### Crystals that contain gold, formation energy and density of states near the Fermi level from calculation

We report calculated formation energy and density of states near the Fermi level for 9 crystals that contain gold. Calculations used PBE in GPAW. Unlike the other columns, the mean atomic mass follows from the chemical formula rather than from calculation.

```
crystal            structure  formation energy (eV/atom)  DOS within 0.2 eV of the Fermi level (states/eV per atom)  mean atomic mass (u)
CuAuSn4Pb4                C2                      -0.004                                                      0.479                 156.4
In6AgAu                 R-3m                      -0.005                                                      0.431                 124.2
In2Ni3Au2                 Cm                      -0.035                                                      0.605                 114.2
Al3GaAu2                Pmmm                      -0.119                                                      0.388                  90.8
AuPt2Sn              Heusler                      -0.186                                                      0.453                 176.5
Li2Au2Sn2Sb3As          Fmm2                      -0.206                                                      0.194                 108.5
Ga2Au           antifluorite                      -0.264                                                      0.325                 112.1
Mg3Au               P6_3/mmc                      -0.374                                                      0.309                  67.5
LuAuPF                   R3m                      -1.532                                                      0.289                 105.5
```

The data show a general trend of formation energy rising with density of states near the Fermi level. Compared with Li2Au2Sn2Sb3As, Mg3Au has a higher density of states near the Fermi level (0.309 states/eV per atom against 0.194 states/eV per atom), while its formation energy is lower (-0.374 eV/atom against -0.206 eV/atom). Among the listed crystals, density of states near the Fermi level is highest for In2Ni3Au2 (0.605 states/eV per atom) and lowest for Li2Au2Sn2Sb3As (0.194 states/eV per atom).